Below are 19 crystals of space group P4/mmm, each with its elastic constant C13, Poisson's ratio and shear modulus as calculated with PBEsol in the unnamed code.

| crystal | C13 (GPa) | Poisson's ratio | shear modulus (GPa) |
|---|---|---|---|
| Co2NiSn | 156.10 | 0.3118 | 84 |
| AlRh2W | 188.70 | 0.2613 | 149 |
| Ta5W4Mo | 199.57 | 0.3581 | 82 |
| LaSc2S4Br | 36.50 | 0.3769 | 15 |
| Ba2NbBiO6 | 51.27 | 0.2818 | 62 |
| GaNi5P | 154.43 | 0.2967 | 100 |
| Be2PtRu | 146.48 | 0.2923 | 115 |
| Sc2InN3 | 122.02 | 0.2281 | 133 |
| La2CuAg | 50.43 | 0.3619 | 18 |
| BaGe2PbO6 | 115.25 | 0.2237 | 115 |
| Na2TaNbO6 | 73.65 | 0.2639 | 112 |
| Gd4BiSbN4 | 39.16 | 0.3206 | 18 |
| Al4GaIr5 | 195.09 | 0.3286 | 95 |
| MgTiPt2 | 115.35 | 0.2814 | 81 |
| ZnCdSn2O4 | 96.07 | 0.3724 | 35 |
| TaAl5Rh4 | 148.65 | 0.2772 | 104 |
| TiNbAsC | 66.25 | 0.2640 | 109 |
| Ba2TaInO6 | 82.38 | 0.2607 | 86 |
| TiNbAl5W | 88.11 | 0.3035 | 63 |

Crystals with a higher Poisson's ratio mostly have a lower shear modulus. Ba2TaInO6 and Be2PtRu are one counterexample. The Poisson's ratio of Be2PtRu (0.2923) is higher than that of Ba2TaInO6 (0.2607), but the shear modulus of Be2PtRu (115 GPa) is higher than that of Ba2TaInO6 (86 GPa). AlRh2W and Ba2TaInO6 have nearly the same Poisson's ratio, 0.2613 and 0.2607, but clearly different shear moduli: 149 GPa against 86 GPa. Split the table: 3 crystals contain barium. Their mean Poisson's ratio is 0.2554, against 0.3062 for the rest.

These results say nothing about whether every crystal here can actually be made. Some exist only on paper.